Calculated values of formation energy and volume per atom for crystals of space group P4/mmm

Here we gather the calculated formation energy and volume per atom of 12 crystals of space group P4/mmm. Every value was obtained with MACE-MPA-0 using MACE.

| crystal | formation energy (eV/atom) | volume per atom (Å³) |
|---|---|---|
| Ti2CN | -1.366 | 9.8 |
| TiGe2SnO6 | -1.601 | 12.5 |
| Nb3SnPb2O9 | -2.039 | 13.9 |
| Sr3Hf2SnO9 | -3.131 | 14.1 |
| Ba4SrSn5O15 | -2.331 | 14.5 |
| Pt2SiGe | -0.250 | 15.7 |
| NbV | 0.048 | 15.8 |
| Al5Pt | -0.317 | 16.0 |
| TaP4 | -0.289 | 16.8 |
| TlPt5As | -0.141 | 17.1 |
| ScNbGa2 | -0.418 | 17.5 |
| InAs | 0.155 | 24.5 |

InAs stands out with a volume per atom of 24.5 Å³, the largest in the table, while the volume per atom of Ti2CN, at 9.8 Å³, is the smallest. The table suggests that the volume per atom follows the formation energy in the same direction, so that a higher formation energy generally goes along with a larger volume per atom. A counterexample is provided by NbV, whose formation energy of 0.048 eV/atom is higher than the -0.418 eV/atom of ScNbGa2, while its volume per atom (15.8 Å³) is nevertheless smaller than the 17.5 Å³ of ScNbGa2.